Listed are 9 point defects in crystals that contain phosphorus with their outward shift of the neighbours and maximum atomic spin moment, as calculated with r2SCAN in the unnamed code.

| crystal | crystal structure | defect | mean outward shift of neighbours (Å) | max. spin moment of an atom (μB) |
|---|---|---|---|---|
| Ti2AlNi2P | R3m | Ti vacancy (4-fold site), cell of 23 atoms | -0.024 | 0.00 |
| In6As5P | P3m1 | As vacancy (site 2 of 5), cell of 35 atoms | -0.297 | 0.06 |
| In7As5P2 | R3m | As vacancy (site 2 of 5), cell of 41 atoms | -0.311 | 0.07 |
| Al6GaP7 | Cm | P vacancy (site 1 of 7), cell of 41 atoms | -0.183 | 0.07 |
| Ba3P4 | Fdd2 | Ba vacancy (site 2 of 2), cell of 27 atoms | 0.028 | 0.08 |
| TaNbP2O10 | P4mm | O vacancy (site 3 of 4), cell of 27 atoms | 0.141 | 0.36 |
| AlInP2 | P3m1 | In vacancy (site 1 of 2), cell of 31 atoms | -0.163 | 0.38 |
| BPO4 | I-4 | B vacancy, cell of 47 atoms | 0.131 | 0.46 |
| LiNiP2O7 | C2 | O vacancy (site 4 of 4), cell of 32 atoms | 0.879 | 1.64 |

The outward shift of the neighbours ranges from -0.311 Å for the As vacancy in In7As5P2 to 0.879 Å for the O vacancy in LiNiP2O7. Outward shift of the neighbours and maximum atomic spin moment tend to rise together, a larger outward shift of the neighbours mostly going with a larger maximum atomic spin moment. The Ti vacancy in Ti2AlNi2P departs from this: its outward shift of the neighbours is larger than that of the As vacancy in In7As5P2 (-0.024 Å against -0.311 Å), yet its maximum atomic spin moment is smaller (0.00 μB against 0.07 μB). Averaged over the 3 crystals that contain oxygen, the outward shift of the neighbours is 0.384 Å, compared with -0.158 Å for the rest.